**Calculated values: basal-plane phonon-limited resistivity at 300 K and lattice parameter c of crystals of space group P-62m that contain nitrogen**

Here are basal-plane phonon-limited resistivity at 300 K and lattice parameter c of 7 crystals of space group P-62m that contain nitrogen. Every number comes from a PBEsol calculation in the unnamed code.

| crystal | basal-plane phonon-limited resistivity at 300 K (μΩ cm) | c (Å) |
|---|---|---|
| TaMo2N3 | 23.13 | 2.834 |
| Ta2NbN3 | 13.08 | 2.890 |
| Ta2VN3 | 19.95 | 2.861 |
| TaN | 10.63 | 2.897 |
| TaW2N3 | 21.20 | 2.863 |
| VN | 16.60 | 2.652 |
| NbN | 15.40 | 2.889 |

In most cases, the crystal with the higher basal-plane phonon-limited resistivity at 300 K has the smaller lattice parameter c. TaW2N3 and VN do not fit the tendency. The basal-plane phonon-limited resistivity at 300 K of TaW2N3 is higher (21.20 μΩ cm against 16.60 μΩ cm), while its lattice parameter c is larger (2.863 Å against 2.652 Å).